Calculated density, formation energy and lattice parameter a for crystals with the zinc-blende structure

We calculate the density, formation energy and lattice parameter a of 15 crystals with the zinc-blende structure with PBE in VASP 6.6.1 and collect the values in the table below.

| crystal | density (g/cm³) | formation energy (eV/atom) | a (Å) |
|---|---|---|---|
| MoN | 7.274 | -0.0936 | 4.648 |
| MnSi | 3.468 | 0.7137 | 5.418 |
| FeGe | 5.355 | 0.7725 | 5.422 |
| AgS | 5.033 | 0.1531 | 5.694 |
| TiGe | 4.008 | 0.4204 | 5.845 |
| AgSe | 5.846 | 0.0796 | 5.965 |
| LuS | 6.476 | -1.4862 | 5.966 |
| HfSi | 6.184 | 0.5120 | 6.054 |
| InSi | 4.176 | 0.4835 | 6.103 |
| CrSb | 5.012 | 0.6055 | 6.129 |
| ErAs | 5.907 | -0.8488 | 6.482 |
| CdSb | 5.559 | 0.1769 | 6.541 |
| GeTe | 4.313 | 0.1560 | 6.756 |
| CaSi | 1.436 | 0.7948 | 6.807 |
| InBi | 6.677 | 0.0062 | 6.855 |

The formation energy and the density largely move in opposite directions. FeGe breaks the pattern relative to TiGe. Its formation energy is higher (0.7725 eV/atom against 0.4204 eV/atom), and still its density is higher (5.355 g/cm³ against 4.008 g/cm³).